For 8 crystals that contain germanium, formation energy and minimum direct gap were calculated with optB88-vdW using VASP. The results are listed below.

\begin{tabular}{lrr}
\hline
crystal & formation energy (eV/atom) & minimum direct gap (eV) \\
\hline
GeC5 (P3m1) & 0.7940 & 2.4 \\
GeTe (R3m) & -0.1429 & 0.8 \\
Si3Ge (P2/m) & 0.0226 & 0.7 \\
GeBi3SbS7 (P3m1) & -0.4652 & 0.6 \\
GeBi2Te4 (R3m) & -0.1822 & 0.4 \\
GeBi3SbTe7 (P3m1) & -0.1961 & 0.4 \\
Ru4Si3Ge (R3) & -0.4137 & 0.3 \\
GeBi3SbSe7 (P3m1) & -0.3559 & 0.2 \\
\hline
\end{tabular}

At the top of the formation energy range is GeC5 with 0.7940 eV/atom. At the bottom is GeBi3SbS7 with -0.4652 eV/atom. In most pairs of crystals, the one with the larger minimum direct gap also has the higher formation energy. The tendency does not hold for GeBi3SbS7 and GeBi3SbSe7. With minimum direct gap values of 0.6 eV and 0.2 eV, the formation energy of GeBi3SbS7 is lower: -0.4652 eV/atom against -0.3559 eV/atom.